# Calculated formation energy, volume per atom and density of crystals of space group P3m1

In the following table, 7 crystals of space group P3m1 are compared by their formation energy, volume per atom and density, each value calculated with PBEsol in VASP.

```
crystal     formation energy (eV/atom)  volume per atom (Å³)  density (g/cm³)
Al5InPN5                        -0.968                  12.5            3.868
MgCoO2                          -1.645                  11.5            4.164
Zn3Cd3TeS5                      -0.596                  23.3            4.888
Zn3Te2Se                        -0.460                  26.1            5.626
ZrHfTi4N6                       -1.924                  10.1            7.483
Zr4Hf2CO5                       -2.248                  11.8            9.552
Ag6Au5Sb3                        0.132                  18.8           12.575
```

In most cases, a crystal with a larger volume per atom also has a higher formation energy. For Zn3Cd3TeS5 and Ag6Au5Sb3 the tendency does not hold. With 23.3 Å³, the volume per atom of Zn3Cd3TeS5 is larger than the 18.8 Å³ of Ag6Au5Sb3, yet its formation energy, -0.596 eV/atom, is lower than 0.132 eV/atom. At one end of the range lies Ag6Au5Sb3, with a formation energy of 0.132 eV/atom. At the other lies Zr4Hf2CO5, with -2.248 eV/atom.